Volume per atom and effective hole mass of crystals that contain indium: calculated values

The values in the table are the volume per atom and effective hole mass of 14 crystals that contain indium, each calculated with PBE in the unnamed code. PBE usually gives volumes slightly larger than measured ones, and so densities slightly too low.

```
crystal	structure	volume per atom (Å³)	hole mass (mₑ)
InTlPb2I6	Amm2	43.30	1.928
AlInCdO4	R3m	12.66	2.912
AlInAsP	R3m	24.91	0.177
Al2InSbP2	P3m1	25.57	0.211
YIn2N3	Cmcm	15.90	0.671
AlGa2In3N6	Cm	13.59	0.242
ScInN2	R-3m	12.25	0.422
InAlN2	P3m1	13.27	0.389
Al3InN4	P3m1	11.91	0.710
YGa2InN4	Cm	12.28	0.593
Sc3InN4	Pm-3m	11.90	0.554
CsInCl3	Fm-3m	34.85	0.748
Sc2Al3InN6	P3m1	12.80	0.629
AlInO3	P6_3/mmc	11.24	1.494
```

- At one end of the range was InTlPb2I6, with a volume per atom of 43.30 Å³. At the other was AlInO3, with 11.24 Å³.
- There was no obvious pattern connecting the volume per atom to the effective hole mass in this set.
- AlInCdO4 and Sc2Al3InN6 had nearly the same volume per atom, 12.66 Å³ and 12.80 Å³, but clearly different effective hole masses: 2.912 mₑ and 0.629 mₑ.